# Density and mean nearest-neighbour distance: values for crystals of space group Pmmm

Calculations with PET-OMAD-S in UPET supplied the density and mean nearest-neighbour distance shown below for 11 crystals of space group Pmmm. Mean atomic masses are derived from the formulae, not from the calculations.

```
crystal       density (g/cm³)  mean nearest-neighbour distance (Å)  mean atomic mass (u)
Cs2Pb2Br3Cl3            4.492                               3.0849                 102.6
AgPt                   16.037                               2.7655                 151.5
PdRh                   12.415                               2.6589                 104.7
Al3GaAu2                8.063                               2.6561                  90.8
Pt10Si2SnPb            17.357                               2.5394                 166.6
Hf2TiAlC4               8.871                               2.2202                  60.0
Zr3TiN4                 6.984                               2.2109                  47.2
Zn3TeC                  6.530                               2.1843                  67.2
Hf3SiO8                 9.626                               2.0573                  57.6
SrSiGePbO6              7.740                               2.0004                  49.2
W2MoTeO12               5.821                               1.8979                  49.0
```

No crystal in the table exceeds the mean nearest-neighbour distance of Cs2Pb2Br3Cl3, which is 3.0849 Å, and none falls below that of W2MoTeO12, which is 1.8979 Å. As a rule, though not without exceptions, the crystals whose mean atomic mass is higher also have the larger mean nearest-neighbour distance. The tendency does not hold for Pt10Si2SnPb and Cs2Pb2Br3Cl3. With a mean atomic mass of 166.6 u, Pt10Si2SnPb exceeds Cs2Pb2Br3Cl3 (102.6 u), while its mean nearest-neighbour distance of 2.5394 Å is smaller than the 3.0849 Å of Cs2Pb2Br3Cl3.